# Table of formation energy, volume per atom and lattice parameter b for crystals of space group Pm that contain germanium

The following 12 crystals of space group Pm that contain germanium were calculated with r2SCAN in the unnamed code, and the table gives their formation energy, volume per atom and lattice parameter b. Unlike the other columns, the mean atomic mass is obtained from the formula and not computed.

```
crystal	formation energy (eV/atom)	mean atomic mass (u)	volume per atom (Å³)	b (Å)
Ni3Ru5Si2Ge2	-0.27	74	12.58	4.0419
NiPdSiGe	-0.40	66	14.01	3.4258
Ni2Pt2Si3Ge	-0.51	83	13.94	3.5286
Ni4Pd4Si5Ge3	-0.41	64	13.86	3.3973
Si4GeSnC2	0.31	41	16.70	3.6112
SiGe6Sn	0.06	73	23.84	4.0496
Ni6Ir2Si3Ge	-0.46	74	11.78	3.7117
Si7Ge	0.02	34	20.43	3.8500
Si4Ge3Sn2Pb2C5	0.56	65	17.67	3.5081
Ni2Pd2SiGe3	-0.36	72	14.42	3.4831
Ni8Si7Ge	-0.44	46	12.07	3.3314
Ni3PtSiGe3	-0.36	77	13.77	3.4808
```

In general, the volume per atom is larger where the formation energy is higher. The relation is a tendency, not a rule. Ni3Ru5Si2Ge2 and NiPdSiGe do not follow this tendency. Ni3Ru5Si2Ge2 has the higher formation energy (−0.27 eV/atom against −0.40 eV/atom), but its volume per atom (12.58 Å³) is smaller than that of NiPdSiGe (14.01 Å³).

A mean volume per atom of 13.30 Å³ is found for the 8 crystals that contain nickel, and one of 19.66 Å³ for the rest. SiGe6Sn has the largest volume per atom in this set (23.84 Å³). The smallest value is that of Ni6Ir2Si3Ge (11.78 Å³).